Density and mean nearest-neighbour distance for a set of crystals that contain niobium

For 15 crystals that contain niobium, we calculated the density and mean nearest-neighbour distance with r2SCAN as implemented in the unnamed code. The calculations do not provide the mean atomic mass. It is obtained from the formula of each crystal. Whether all of these crystals can be made is not settled by such calculations. Some of them exist only on paper.

| crystal | structure | mean atomic mass (u) | density (g/cm³) | mean nearest-neighbour distance (Å) |
|---|---|---|---|---|
| Hf2Ti2NbC2N3 | Imm2 | 61.17 | 9.29 | 2.187 |
| Nb2CN | P4/mmm | 52.96 | 8.01 | 2.221 |
| Zr2Ta3NbN6 | P-6m2 | 75.19 | 11.33 | 2.211 |
| NbAgS3 | R3 | 59.39 | 4.69 | 2.370 |
| TaNb2CN2 | P3m1 | 67.80 | 10.20 | 2.225 |
| TaNbO5 | P1 | 50.55 | 6.54 | 1.923 |
| Nb4GeC3 | P-43m | 60.04 | 6.12 | 2.160 |
| NbIr2Mo5 | P-4m2 | 119.64 | 12.74 | 2.567 |
| LiNbO3 | C2/m | 29.57 | 4.07 | 1.968 |
| Nb6AlGa | Pm-3 | 81.77 | 7.85 | 2.633 |
| ZrTaNbSi6 | P2 | 59.29 | 6.51 | 2.592 |
| La2TaNbS8 | C2 | 67.35 | 4.74 | 2.455 |
| Ta3NbO10 | Cm | 56.84 | 6.84 | 1.929 |
| NbAl5 | P6_322 | 37.97 | 3.93 | 2.791 |
| NaNbH3O | P-1 | 22.49 | 3.23 | 1.948 |

Across the table, the density spans from 3.23 g/cm³ for NaNbH3O up to 12.74 g/cm³ for NbIr2Mo5. There is a tendency for the mean atomic mass to be higher where the density is higher.

Nb2CN and La2TaNbS8 run against this tendency. Nb2CN has the higher density of the two (8.01 g/cm³ against 4.74 g/cm³), yet its mean atomic mass is lower (52.96 u against 67.35 u). For La2TaNbS8, the volume per atom is 23.6 Å³. For Nb2CN, it is 11.0 Å³. This difference explains why La2TaNbS8 is the less dense crystal although its atoms are heavier. Density is the mean atomic mass divided by the volume per atom. A further exception is found for TaNbO5 relative to NbAgS3. Its density of 6.54 g/cm³ is higher than the value of 4.69 g/cm³ for NbAgS3. Its mean atomic mass, however, is lower, at 50.55 u compared with 59.39 u. Although NbAgS3 has heavier atoms than TaNbO5, its density is lower. The reason is the volume per atom, which is 21.0 Å³ for NbAgS3 and 12.8 Å³ for TaNbO5. Density is mean atomic mass over this volume, so the larger volume outweighs the heavier atoms. The mean density is 9.71 g/cm³ among the 4 crystals that contain nitrogen and 6.11 g/cm³ among the others.